Calculations with optB88-vdW in VASP 6.6.1 provided the effective electron mass and band gap for the 7 crystals that contain tin in the following table. Before these calculations, all structures had been relaxed with rVV10. From the formula alone follows the mean atomic mass, so this column is not a calculated result.

```
crystal,structure,mean atomic mass (u),electron mass (mₑ),band gap (eV)
GeSnTeSe,R3m,99.48,0.251,0.54
Ge3SnSe2S2,Pm,69.83,0.341,1.02
Ge2Sn2Te3S3,P2_1,86.17,0.440,0.34
Ge2SnPbSe4,Pm,98.38,0.277,0.65
CdSnO2,P4/nmm,65.78,0.592,1.08
SnO,Cmce,67.35,0.307,1.43
SnSe,Cmcm,98.84,0.223,0.50
```

- There is a tendency for the mean atomic mass to be lower where the band gap is larger.
- One case against the tendency: GeSnTeSe, with a larger band gap than Ge2Sn2Te3S3 (0.54 eV against 0.34 eV), has a mean atomic mass of 99.48 u, which is higher than the 86.17 u of Ge2Sn2Te3S3.
- A mean band gap of 0.64 eV holds for the 4 crystals that contain germanium, against 1.00 eV for all others.